The table below lists the density of states near the Fermi level and work function of 18 films that contain nickel, calculated with RPBE in SIESTA. Structural relaxation had been done earlier, with PBE.

```
crystal           crystal structure                     film  DOS within 0.2 eV of the Fermi level (states/eV per atom)  work function (eV)
Co2NiIr(100)                      –  10 Å, Co at the surface                                                        1.2                 4.2
Ni2Cu3(10-11)                  R-3m                    8.7 Å                                                        0.9                 4.1
HfCoNiSi2(100)                I-4m2                    3.7 Å                                                        0.6                 4.1
NiPdGe(100)                  P4/nmm                    9.1 Å                                                        0.4                 4.3
NiO(001)                  rock salt                    4.2 Å                                                        0.3                 4.0
Ni2SeS(11-20)                 P-6m2                    3.6 Å                                                        1.0                 4.6
NiSi(001)                      Pnma                    5.6 Å                                                        0.6                 4.1
HfNi2Sb(10-10)             P6_3/mmc                   11.0 Å                                                        0.7                 3.2
FeNi(010)                    P4/mmm                    3.6 Å                                                        1.3                 4.0
NiPtGe2(010)                 Pmn2_1                   11.2 Å                                                        0.4                 4.4
Ni2RuSi6(110)                  Immm                   12.7 Å                                                        0.3                 4.8
FeCoNi(100)                    Imm2                    3.7 Å                                                        1.3                 3.8
NiAu2Pd(110)                 P4/mmm                    4.1 Å                                                        1.3                 4.9
VNiPt(010)                     Imm2                    7.3 Å                                                        1.3                 4.1
Co3Ni2RhIr2(100)                  –  10 Å, Rh at the surface                                                        1.3                 4.4
YNi2B2C(100)                 I4/mmm                    5.3 Å                                                        0.5                 3.6
Ni2SiGe(010)                 P2_1/m                    6.8 Å                                                        0.4                 4.3
TiNiSi4(11-20)                 R-3m                    7.3 Å                                                        0.5                 4.3
```

Among these crystals, NiAu2Pd(110) has the largest work function, at 4.9 eV, and HfNi2Sb(10-10) the smallest, at 3.2 eV. In this table, the work function and the density of states near the Fermi level show no clear relation to each other.